Calculations with r2SCAN in VASP 6.6.1 yield the work function and density of states near the Fermi level of the 9 films that contain aluminium in the table. Before these calculations, the structures were relaxed with PBE.

```
crystal	crystal structure	film	work function (eV)	DOS within 0.2 eV of the Fermi level (states/eV per atom)
Al3Rh(110)	P4/mmm	6.1 Å	4.580	0.63
AlCo(110)	CsCl type	6.0 Å	4.866	0.77
AlAgRhRu(110)	F-43m	6.6 Å	4.772	1.13
TiAl2(010)	Cmmm	12.1 Å	4.322	0.44
MgAl2(010)	Cmmm	18.9 Å	3.844	0.39
Al5Mo(10-10)	P6_322	12.8 Å	4.093	0.32
Al3CoNiAg(11-20)	P3m1	4.2 Å	4.631	0.79
Al2Ni(001)	Immm	16.0 Å	4.138	0.43
AlNi(001)	–	10 Å, Al at the surface	3.854	0.55
```

The density of states near the Fermi level of AlAgRhRu(110), 1.13 states/eV per atom, is the highest in the table, and that of Al5Mo(10-10), 0.32 states/eV per atom, is the lowest. The work function and the density of states near the Fermi level tend to increase together across the table. A counterexample is Al2Ni(001), whose work function of 4.138 eV is larger than the 3.854 eV of AlNi(001), while its density of states near the Fermi level, 0.43 states/eV per atom, is lower than the 0.55 states/eV per atom found for AlNi(001).